Computed densities of states near the Fermi level: crystals of space group P3m1 that contain germanium

For 7 crystals of space group P3m1 that contain germanium, densities of states near the Fermi level were calculated with PBE in FLEUR and are tabulated below. The geometries come from an earlier PBEsol relaxation. The mean atomic mass is not a calculated result but follows from the formula.

```
crystal     DOS within 0.2 eV of the Fermi level (states/eV per atom)  mean atomic mass (u)
TiSiGeC                                                         0.133                  40.1
LiMgGa2Ge2                                                      0.289                  52.7
CoNiRuGe6                                                       0.437                  72.7
Zr4Ge3Sn                                                        0.642                  87.7
Ge2Sn                                                           0.061                  88.0
WMoSiGe                                                         0.354                  95.1
SiGe2Pb                                                         0.136                  95.1
```

Across these crystals, the mean atomic mass says little about the density of states near the Fermi level. Zr4Ge3Sn and Ge2Sn have nearly the same mean atomic mass (87.7 u, 88.0 u) but clearly different densities of states near the Fermi level (0.642 states/eV per atom, 0.061 states/eV per atom). Values of density of states near the Fermi level run from 0.061 states/eV per atom (Ge2Sn) up to 0.642 states/eV per atom (Zr4Ge3Sn).